**Exercise: comparing bulk modulus and basal-plane phonon-limited resistivity at 300 K across crystals that contain palladium**

Let us work through a set of 8 crystals that contain palladium. Their bulk modulus and basal-plane phonon-limited resistivity at 300 K were calculated with the unnamed plane-wave code at the r2SCAN level and are listed below.

| crystal | structure | bulk modulus (GPa) | basal-plane phonon-limited resistivity at 300 K (μΩ cm) |
|---|---|---|---|
| InAuPd2 | P-3m1 | 127.34 | 10.2 |
| PdTe | NiAs type | 104.39 | 32.4 |
| PdSb | NiAs type | 115.42 | 14.1 |
| InPd | CsCl type | 132.15 | 10.3 |
| AuPd | P4/mmm | 170.15 | 2.6 |
| SrPdGe3 | I4mm | 79.85 | 18.1 |
| PdPtGe | I-4m2 | 175.46 | 7.8 |
| InAuPdSn | P3m1 | 100.94 | 11.9 |

Now compare bulk modulus with basal-plane phonon-limited resistivity at 300 K. On the whole, the crystals with a higher bulk modulus are the ones whose basal-plane phonon-limited resistivity at 300 K is lower. A departure from this is found for PdTe and SrPdGe3. Although the bulk modulus of PdTe is higher (104.39 GPa versus 79.85 GPa), its basal-plane phonon-limited resistivity at 300 K is higher (32.4 μΩ cm versus 18.1 μΩ cm). If we sort by basal-plane phonon-limited resistivity at 300 K, PdTe comes out on top with 32.4 μΩ cm and AuPd ends up last with 2.6 μΩ cm.